**Maximum gap near the Fermi level and maximum atomic spin moment of point defects in crystals that contain oxygen**

For 18 point defects in crystals that contain oxygen, maximum gap near the Fermi level and maximum atomic spin moment were computed. The method was PBEsol, and the program was VASP. The table shows the results.

```
crystal      crystal structure                                                                 defect  max. gap near the Fermi level (eV)  max. spin moment of an atom (μB)
ScAlO3                     R3c                                             Mg-doped, cell of 40 atoms                                4.67                              0.05
Li5TaO5                   C2/m                             Li vacancy (site 1 of 3), cell of 32 atoms                                3.85                              0.11
Ba2LaTaO6                  R-3                                             Hf-doped, cell of 40 atoms                                3.62                              0.11
MgAl4CdO8                F-43m                                    Mg-on-Al antisite, cell of 28 atoms                                3.59                              0.14
Mg5ZnO6                     Cm                             Mg vacancy (site 5 of 5), cell of 35 atoms                                2.73                              0.17
HfTiO4                    C2/m                                                               16.7% Bi                                1.81                              0.19
SiGe3N4O2                   P1                              N vacancy (site 1 of 4), cell of 29 atoms                                1.55                              0.25
ScInSi2O7                   C2                                             Pb-doped, cell of 44 atoms                                2.37                              0.26
Mg2Zn3O5                  Imm2                             Zn vacancy (site 1 of 2), cell of 29 atoms                                1.78                              0.28
Mg5Zn2O7                  R-3m                                                                 20% Li                                2.81                              0.33
SrTiO3                  P4/mmm  Ti vacancy, +1.5% biaxial strain in the (001) plane, cell of 29 atoms                                2.34                              0.39
Mg4ZnO5                   C2/m                                             Ag-doped, cell of 30 atoms                                1.73                              0.39
La2Ti2O7                Cmc2_1                                                                3.57% N                                1.79                              0.48
LiTaO3                     R3c                                                                16.7% N                                1.91                              0.51
Sn3PbO4                      –                                      Cu-doped, sheet, cell of 32 atoms                                1.63                              0.54
MgGa3InCdO8                R3m                                           Ga vacancy, cell of 27 atoms                                1.46                              0.55
SnO2                        P1                                                                12.5% N                                0.92                              0.61
MnN2O6                    Pa-3                                             Fe-doped, cell of 36 atoms                                0.66                              4.48
```

A larger maximum atomic spin moment mostly goes with a smaller maximum gap near the Fermi level. LiTaO3 with 16.7% N and the N vacancy in SiGe3N4O2 break the trend. The maximum atomic spin moment is larger for LiTaO3 with 16.7% N (0.51 μB) than for the N vacancy in SiGe3N4O2 (0.25 μB). The maximum gap near the Fermi level is larger for LiTaO3 with 16.7% N (1.91 eV) than for the N vacancy in SiGe3N4O2 (1.55 eV). Mg5Zn2O7 with 20% Li and HfTiO4 with 16.7% Bi likewise do not follow the tendency. For Mg5Zn2O7 with 20% Li, the maximum atomic spin moment is 0.33 μB. For HfTiO4 with 16.7% Bi, it is 0.19 μB. The maximum gap near the Fermi level is 2.81 eV for Mg5Zn2O7 with 20% Li and 1.81 eV for HfTiO4 with 16.7% Bi. So Mg5Zn2O7 with 20% Li has the larger maximum atomic spin moment, but its maximum gap near the Fermi level is larger.